Computed elastic constant C11, Debye temperature and elastic constant C12 of crystals of three elements

Listed here are 13 crystals of three elements with their elastic constant C11, Debye temperature and elastic constant C12. These are calculated values, obtained with PBE in VASP, not measurements.

```
crystal                    C11 (GPa)  elastic Debye temperature (K)  C12 (GPa)
MgOsO3 (R-3c)                 369.92                          420.1     215.39
TiTaRu2 (Heusler)             311.15                          339.3     196.40
SiGe5N8 (F-43m)               378.40                          817.6     152.79
WSiAs (P4/nmm)                227.32                          371.7     146.63
Sc4AlN5 (R-3m)                412.48                          872.6     115.11
GaInN2 (P3m1)                 231.19                          456.2      93.13
CaNbO3 (cubic perovskite)     352.68                          529.4      90.19
NaAlO2 (R-3m)                 312.04                          793.3      89.62
LiAgS (half-Heusler)           76.71                          261.8      38.61
Mg4CdSe5 (R3m)                 71.58                          231.8      34.59
Ba4Se3O (Pm-3m)                84.81                          222.2      16.15
NbAg3S4 (P-43m)                52.40                          189.5       8.99
CsRbBr2 (P4/mmm)               29.50                          125.0       4.71
```

Among these crystals the Debye temperature is highest for Sc4AlN5 and lowest for CsRbBr2, with values of 872.6 K and 125.0 K. Broadly, the elastic constant C11 follows the Debye temperature: a higher Debye temperature mostly goes with a higher elastic constant C11. NaAlO2 and MgOsO3 show an exception. The Debye temperature is higher for NaAlO2 (793.3 K, against 420.1 K for MgOsO3), yet the elastic constant C11 of NaAlO2 is lower: 312.04 GPa against 369.92 GPa. Averaged over the 3 crystals that contain nitrogen, the Debye temperature is 715.5 K, compared with 348.4 K for the rest.